## Mean nearest-neighbour distance and net spin moment per atom of crystals that contain vanadium

For 17 crystals that contain vanadium, the mean nearest-neighbour distance and net spin moment per atom given below were calculated with PBEsol using VASP.

| crystal | structure | mean nearest-neighbour distance (Å) | net moment per atom (μB) |
|---|---|---|---|
| HfTi2VO8 | Imm2 | 1.9384 | 0.08 |
| TiVO4 | P2_1/c | 1.9055 | 0.17 |
| TiV3Pd4Si4 | Pm | 2.4241 | 0.18 |
| HfTi2VSe8 | P2/m | 2.5104 | 0.09 |
| Zr3VRuMoSi3 | Pm | 2.5772 | 0.13 |
| Ta3V2CrC6 | C2/m | 2.1176 | 0.11 |
| Ti3VN4 | Pm-3m | 2.0881 | 0.09 |
| Zr2HfVSe8 | Amm2 | 2.5333 | 0.08 |
| Ti2VWO8 | Cmm2 | 1.9380 | 0.20 |
| TaNb2VN4 | P4/mmm | 2.1052 | 0.10 |
| VGeO4 | P-42_1m | 1.9023 | 0.17 |
| VCrCN | Cm | 2.0042 | 0.00 |
| VCrWO6 | P-42_1m | 1.9311 | 0.54 |
| TiV3CoPd3Si4 | Pm | 2.3870 | 0.10 |
| VGaPt2 | Heusler | 2.6671 | 0.43 |
| V3As2Se3 | P-62m | 2.4830 | 0.40 |
| VZnCu2S4 | I-4 | 2.2466 | 0.12 |

Here net spin moment per atom gives no clear indication of mean nearest-neighbour distance.